Using Quantum ESPRESSO, the volume per atom, band gap and minimum optical phonon frequency were calculated at the PBEsol level for 9 crystals that contain oxygen, and the values are summarised in the following table.

| crystal | structure | volume per atom (Å³) | band gap (eV) | min. optical phonon at Γ (cm⁻¹) |
|---|---|---|---|---|
| ZnSnO3 | Amm2 | 16.642 | 0.37 | -26.74 |
| MgHgO2 | P3m1 | 14.374 | 0.00 | 41.20 |
| Li3NbO8 | I-42m | 10.499 | 2.48 | -55.05 |
| Li3PO4 | I4/mmm | 7.561 | 2.59 | -521.96 |
| CsBiO3 | cubic perovskite | 16.363 | 0.00 | 92.05 |
| MgGeO3 | R32 | 9.673 | 3.02 | 207.67 |
| CaTiO3 | R3m | 11.493 | 2.36 | 16.39 |
| Li3OF | Pm-3m | 9.711 | 4.80 | -181.41 |
| RuO2 | rutile | 10.294 | 0.00 | 178.66 |

The volume per atom broadly decreases as the band gap increases across the table. ZnSnO3 and MgHgO2 depart from this pattern: with 0.37 eV against 0.00 eV, ZnSnO3 has the larger band gap, yet its volume per atom of 16.642 Å³ is larger than the 14.374 Å³ found for MgHgO2. Averaged over the 3 crystals that contain lithium, the band gap is 3.29 eV. For the other crystals the mean is 0.96 eV.

As is typical for PBEsol, the calculated band gaps tend to fall below the measured values. In the table, imaginary phonon frequencies are given as negative values. Their presence shows that the structure is not stable in this form.